Films with (10-10) faces: minimum direct gap, surface energy and mean nearest-neighbour distance

The data set contains 16 films with (10-10) faces. For each, the minimum direct gap, surface energy and mean nearest-neighbour distance were calculated with r2SCAN, using the unnamed code.

| crystal | crystal structure | film | minimum direct gap (eV) | surface energy (J/m²) | mean nearest-neighbour distance (Å) |
|---|---|---|---|---|---|
| CsIBr2(10-10) | R-3m | 7.4 Å | 2.122 | 0.11 | 2.9533 |
| CdSe(10-10) | wurtzite | 7.6 Å | 1.741 | 0.32 | 2.5817 |
| MgCd5SeS5(10-10) | P31m | 18.6 Å | 2.104 | 0.43 | 2.4961 |
| InP(10-10) | wurtzite | 3.6 Å | 2.098 | 0.51 | 2.4873 |
| CdS(10-10) | wurtzite | 10.7 Å | 1.872 | 0.42 | 2.4850 |
| AcN(10-10) | wurtzite | 3.7 Å | 0.795 | 0.75 | 2.4067 |
| AlP(10-10) | wurtzite | 16.7 Å | 2.303 | 0.92 | 2.3388 |
| GaP(10-10) | wurtzite | 16.6 Å | 1.774 | 0.79 | 2.3301 |
| ZnS(10-10) | P6_3mc | 4.4 Å | 1.133 | 0.91 | 2.1783 |
| InN(10-10) | wurtzite | 9.3 Å | 0.480 | 1.43 | 2.0963 |
| Mg3N2(10-10) | P6_3/mmc | 12.0 Å | 0.643 | 1.43 | 2.0476 |
| SrNiO3(10-10) | P6_3mc | 9.3 Å | 1.889 | 0.72 | 1.9999 |
| ZnO(10-10) | wurtzite | 5.7 Å | 1.675 | 1.03 | 1.8711 |
| Al5GaN6(10-10) | P31m | 14.1 Å | 3.494 | 2.50 | 1.8593 |
| AlN(10-10) | wurtzite | 16.2 Å | 3.391 | 2.42 | 1.8522 |
| SiO2(10-10) | P3_121 | 10.0 Å | 4.540 | 2.19 | 1.5900 |

In general, a higher surface energy is accompanied by a smaller mean nearest-neighbour distance, with some exceptions. The tendency does not hold for AlP(10-10) and SrNiO3(10-10). Although the surface energy of AlP(10-10) is higher (0.92 J/m² compared with 0.72 J/m²), its mean nearest-neighbour distance, 2.3388 Å, is larger than that of SrNiO3(10-10), 1.9999 Å. Al5GaN6(10-10) and SiO2(10-10) also do not follow the tendency. The surface energy of Al5GaN6(10-10) is 2.50 J/m² and that of SiO2(10-10) is 2.19 J/m², so Al5GaN6(10-10) has the higher surface energy. Its mean nearest-neighbour distance, however, is 1.8593 Å, which is larger than the 1.5900 Å of SiO2(10-10). Values of the mean nearest-neighbour distance lie between 1.5900 Å, for SiO2(10-10), and 2.9533 Å, for CsIBr2(10-10).